Each of the 12 crystals that contain oxygen in this table has its Debye temperature, volume per atom and density from a PET-MAD-S 1.6 calculation run in UPET.

| crystal | structure | elastic Debye temperature (K) | volume per atom (Å³) | density (g/cm³) |
|---|---|---|---|---|
| V4N3O | Pm-3m | 547 | 8.73 | 6.22 |
| TiO2 | I4_1/amd | 547 | 11.34 | 3.90 |
| MgCdO2 | P4/mmm | 513 | 11.55 | 6.07 |
| InWO4 | Cmmm | 469 | 11.91 | 8.43 |
| IrWO5 | Amm2 | 458 | 13.00 | 8.32 |
| VCdBiO6 | P-1 | 346 | 13.26 | 6.52 |
| BiO2 | fluorite | 374 | 13.57 | 9.83 |
| WMoO6 | P2_1 | 376 | 13.71 | 5.69 |
| AlPO4 | I-4 | 441 | 15.47 | 2.18 |
| SrWO4 | I4_1/amd | 271 | 16.93 | 5.49 |
| Au2O | Pn-3m | 25 | 17.64 | 12.86 |
| Si2As2O | Cmc2_1 | 365 | 20.36 | 3.62 |

Sorting the table by volume per atom reveals a broad trend: crystals with a larger volume per atom mostly have a lower Debye temperature. One pair that goes against it is AlPO4 and VCdBiO6. Although AlPO4 has the larger volume per atom, 15.47 Å³ compared with 13.26 Å³, its Debye temperature of 441 K is higher than the 346 K of VCdBiO6. Comparing Si2As2O with SrWO4 gives one more exception. The larger volume per atom belongs to Si2As2O, at 20.36 Å³ against 16.93 Å³, but its Debye temperature of 365 K is still higher than the 271 K of SrWO4.